Using VASP 6.6.1 with HSE03, the band gaps were computed for 7 crystals that contain ruthenium. The table below summarises the results. Before these calculations, the structures had been relaxed using HSE06. No calculation was needed for the mean atomic mass, which was derived from the formula of each crystal.

```
crystal,band gap (eV),mean atomic mass (u)
Ba2RuBiO6 (Fm-3m),1.120,68.1
RuPb2BiO6 (Fm-3m),0.575,82.0
AlGaRu (Fdd2),0.443,65.9
Al2Ru (Fddd),0.436,51.7
Al3GaRu2 (C2),0.434,58.8
AlGa3Ru2 (C2),0.427,73.0
Ga2Ru (Fddd),0.420,80.2
```

Of the crystals in the table, Ba2RuBiO6 had the largest band gap, at 1.120 eV, and Ga2Ru the smallest, at 0.420 eV. The mean atomic mass and the band gap did not appear to be related in any clear way for these crystals.